Results for crystals of space group Cm: effective electron masses

For this table we calculated the effective electron masses of 13 crystals of space group Cm, using mBJ as implemented in VASP 6.6.1. Structure relaxation was done in an earlier step, using PBEsol. Keep in mind that the mean atomic mass comes from the chemical formula, not from the calculations.

```
crystal       mean atomic mass (u)  electron mass (mₑ)
Al5GaSb4P2                    62.8               0.335
AlGa2InO6                     37.7               0.364
Al7InN8                       26.0               0.368
Sc2GaInO6                     37.0               0.542
MgZn3Hg2Se6                   91.3               0.178
GaInO3                        46.5               0.326
Sc2AlGaIn2N6                  41.7               0.273
MgZn3Hg2Te6                  115.6               0.148
Mg3In2GeO8                    35.9               0.408
MgZn3Hg2S6                    67.8               0.286
Lu2HfSiO7                     60.8               0.529
YSc3InN5                      40.9               0.474
Al4Ga2Sb3As3                  69.8               0.154
```

Among the crystals in the table, Sc2GaInO6 has the largest effective electron mass at 0.542 mₑ, and MgZn3Hg2Te6 has the smallest at 0.148 mₑ. There is a general trend in the table for the effective electron mass to be smaller where the mean atomic mass is higher. One exception is Lu2HfSiO7. Its mean atomic mass is higher than that of AlGa2InO6 (60.8 u against 37.7 u), yet its effective electron mass is larger (0.529 mₑ against 0.364 mₑ). The 3 crystals that contain mercury have a mean effective electron mass of 0.204 mₑ. The others average 0.377 mₑ. The effective electron mass decreases step by step through MgZn3Hg2S6 0.286 mₑ, MgZn3Hg2Se6 0.178 mₑ, MgZn3Hg2Te6 0.148 mₑ, a series in which only one element changes, down a single group.